For 14 crystals of space group Cm, the table gives the density, density of states near the Fermi level and volume per atom as calculated with PBEsol in Quantum ESPRESSO 7.5. The formula gives the mean atomic mass, so no calculation enters it.

| crystal | mean atomic mass (u) | density (g/cm³) | DOS within 0.2 eV of the Fermi level (states/eV per atom) | volume per atom (Å³) |
|---|---|---|---|---|
| VW2CN2 | 76.44 | 13.20 | 0.3 | 9.6 |
| AlCo | 42.96 | 6.09 | 0.8 | 11.7 |
| Ta3NbO5 | 79.53 | 11.44 | 0.3 | 11.5 |
| Ta3Nb2C5 | 78.87 | 11.57 | 0.8 | 11.3 |
| NbW2CN2 | 83.44 | 13.43 | 0.3 | 10.3 |
| Nb3VC2N2 | 47.71 | 7.59 | 0.6 | 10.4 |
| Co2Ni | 58.85 | 9.42 | 0.9 | 10.4 |
| Ti5WC3 | 51.02 | 6.70 | 0.6 | 12.6 |
| Nb5Se3S | 81.50 | 7.56 | 0.5 | 17.9 |
| Ti2Ta2CN3 | 63.96 | 9.02 | 0.5 | 11.8 |
| WMoSbP3 | 82.41 | 8.53 | 0.2 | 16.0 |
| InB4Sb5 | 76.69 | 6.26 | 0.1 | 20.3 |
| AlBPN | 20.69 | 2.90 | 0.1 | 11.8 |
| AlB3SbN3 | 27.90 | 3.76 | 0.1 | 12.3 |

Of all crystals in the table, InB4Sb5 has the largest volume per atom (20.3 Å³) and VW2CN2 the smallest (9.6 Å³). Most crystals that have a larger volume per atom show a lower density. One departure is seen for WMoSbP3, whose volume per atom of 16.0 Å³ is larger than the 11.7 Å³ of AlCo, while its density of 8.53 g/cm³ is higher than the 6.09 g/cm³ of AlCo. The higher density of WMoSbP3 comes from heavier atoms. Its mean atomic mass is 82.41 u, while AlCo has 42.96 u, and this outweighs the larger volume per atom of WMoSbP3. A nearly equal volume per atom (10.3 Å³ for NbW2CN2, 10.4 Å³ for Nb3VC2N2) does not bring a similar density here, since the values are 13.43 g/cm³ and 7.59 g/cm³.